Each of the 8 crystals of the Cu3Au type in the table was calculated with CHGNet 0.3.0 in the chgnet package, and the rows give the resulting elastic constant C44, volume per atom and density.

```
crystal  C44 (GPa)  volume per atom (Å³)  density (g/cm³)
Pt3Sn        13.51                  16.8            17.44
Au3Pd        21.66                  17.4            16.66
Pt3Pb        27.57                  17.6            18.64
MgPd3        39.78                  15.7             9.09
NbIr3        55.40                  15.2            18.25
NbRh3        68.65                  14.9            11.17
Fe3Si        78.51                  10.9             7.44
NbCo3        93.11                  12.2             9.19
```

The volume per atom and the elastic constant C44 move mostly in opposite directions: a larger volume per atom usually goes with a lower elastic constant C44. The tendency does not hold for Pt3Pb compared with Pt3Sn. With 17.6 Å³ its volume per atom is larger than the 16.8 Å³ of Pt3Sn, while its elastic constant C44 of 27.57 GPa is higher than 13.51 GPa. Averaged over the 3 crystals that contain niobium, the elastic constant C44 is 72.39 GPa, and over the remaining ones it is 36.21 GPa.